### Calculated effective electron mass, transverse speed of sound and static permittivity of crystals of space group P-3m1

We calculate the effective electron mass, transverse speed of sound and static permittivity of 12 crystals of space group P-3m1 with PBEsol, using VASP, and collect the results in the table below.

| crystal | electron mass (mₑ) | transverse speed of sound (km/s) | static relative permittivity |
|---|---|---|---|
| Cs2RbI3 | 0.276 | 1.294 | 8 |
| Cs3BrCl2 | 0.387 | 1.515 | 6 |
| Y2Se3 | 0.380 | 1.648 | 23 |
| Cs2LiGaH6 | 0.399 | 1.979 | 9 |
| SrMg2Sb2 | 0.292 | 2.520 | 16 |
| Sr3SeS2 | 0.388 | 2.837 | 12 |
| AlInCu2O4 | 0.538 | 2.858 | 9 |
| BaSr2O3 | 0.522 | 3.023 | 29 |
| LuGa2InO6 | 0.273 | 3.244 | 16 |
| Ca2ZnO3 | 0.374 | 3.294 | 22 |
| Be2CdN2 | 0.224 | 3.530 | 27 |
| Sr2CaO3 | 0.513 | 3.720 | 18 |

The effective electron mass ranges from 0.224 mₑ for Be2CdN2 up to 0.538 mₑ for AlInCu2O4. In this table the effective electron mass does not follow the static permittivity in any clear way. Split the table into the 5 crystals that contain oxygen and the rest. The mean effective electron mass is 0.444 mₑ in the first group and 0.335 mₑ in the second.